Calculated formation energy and mean nearest-neighbour distance for crystals of space group P3m1

Here are formation energy and mean nearest-neighbour distance for 17 crystals of space group P3m1. None of these are measured. They were calculated with PBE in VASP.

| crystal | formation energy (eV/atom) | mean nearest-neighbour distance (Å) |
|---|---|---|
| LaFeO3 | −2.091 | 2.0952 |
| TiNbCrN3 | −1.056 | 2.1160 |
| Cd2PbSeS2 | −0.516 | 2.6494 |
| TiWSeS | −0.476 | 2.4864 |
| NaBiTe2 | −0.409 | 2.9743 |
| GaAlAs2 | −0.407 | 2.4825 |
| Ta2CrRuN4 | −0.401 | 1.9430 |
| W3MoB8 | −0.361 | 1.9406 |
| Al2SbAs | −0.281 | 2.5449 |
| NbSi5C3N3 | 0.004 | 1.9314 |
| Si3Ge | 0.027 | 2.3848 |
| Co2CuAg | 0.209 | 2.5071 |
| In5BN6 | 0.224 | 2.0296 |
| InBSbAs | 0.236 | 2.3045 |
| Si3C | 0.286 | 2.0327 |
| Si3Sn2C5 | 0.318 | 1.9604 |
| GaIn2BBi4 | 0.369 | 2.7147 |

In this table, formation energy and mean nearest-neighbour distance show no clear relation. The mean formation energy is 0.276 eV/atom for the 3 crystals that contain indium, and −0.368 eV/atom for the others.